Work function and density of states near the Fermi level in a set of sheets that contain titanium

The following table gives the work function and density of states near the Fermi level for 9 sheets that contain titanium. The values are results of LDA calculations run in GPAW. The crystal structures had been relaxed with r2SCAN+D3(BJ) beforehand.

| crystal | form | work function (eV) | DOS within 0.2 eV of the Fermi level (states/eV per atom) |
|---|---|---|---|
| TiSn2Se6 | single layer | 5.8 | 0.2 |
| HfTiSe2S2 | 2 layers | 5.8 | 0.1 |
| TiSnSe3S | 2 layers | 6.0 | 0.2 |
| TiSe2 | 3 layers | 5.6 | 0.3 |
| Zr2TiSe6 | 2 layers | 5.6 | 0.1 |
| TiClO | 2 layers | 5.4 | 0.5 |
| TiCl3 | 2 layers | 5.3 | 0.8 |
| TiNbSe | single layer | 4.6 | 0.6 |
| Ti2PTe2 | single layer | 5.1 | 0.5 |

The work function ranges from 4.6 eV for TiNbSe to 6.0 eV for TiSnSe3S. As a rule, though not without exceptions, a higher density of states near the Fermi level is accompanied by a smaller work function. A counterexample is provided by TiSn2Se6 and Zr2TiSe6. The former has the higher density of states near the Fermi level, 0.2 states/eV per atom as opposed to 0.1 states/eV per atom, but the larger work function, 5.8 eV as opposed to 5.6 eV.